**Computed band gap and volume per atom for crystals of space group P6_3/mmc that contain oxygen**

For 12 crystals of space group P6_3/mmc that contain oxygen, the band gap and volume per atom were calculated with PBE, using Quantum ESPRESSO, and are collected in the table.

```
crystal    band gap (eV)  volume per atom (Å³)
InCoO3              0.00                11.387
LiAgO               0.00                11.698
NiAgO2              0.00                11.712
Zn2GaInO5           1.23                12.181
MnAgO2              0.00                12.717
AlBiO3              1.41                13.178
Na2O                1.57                13.615
BaMnO3              0.32                14.108
KLiO                2.58                14.239
BaO                 2.28                25.427
SnO2                1.40                29.500
Cs3ClO              1.82                38.499
```

Although the band gap is almost equal for AlBiO3 (1.41 eV) and SnO2 (1.40 eV), the volume per atom differs clearly, at 13.178 Å³ against 29.500 Å³. Where the band gap is larger, the volume per atom is usually larger too. One exception is given by AlBiO3 and BaMnO3, with values of band gap of 1.41 eV and 0.32 eV and values of volume per atom of 13.178 Å³ and 14.108 Å³. Here the crystal with the larger band gap, AlBiO3, has the smaller volume per atom. A second departure is seen between Na2O and SnO2. The band gap is larger for Na2O (1.57 eV) than for SnO2 (1.40 eV), whereas the volume per atom is smaller for Na2O (13.615 Å³) than for SnO2 (29.500 Å³). The mean band gap is 0.00 eV for the 3 crystals that contain silver and 1.40 eV for all others.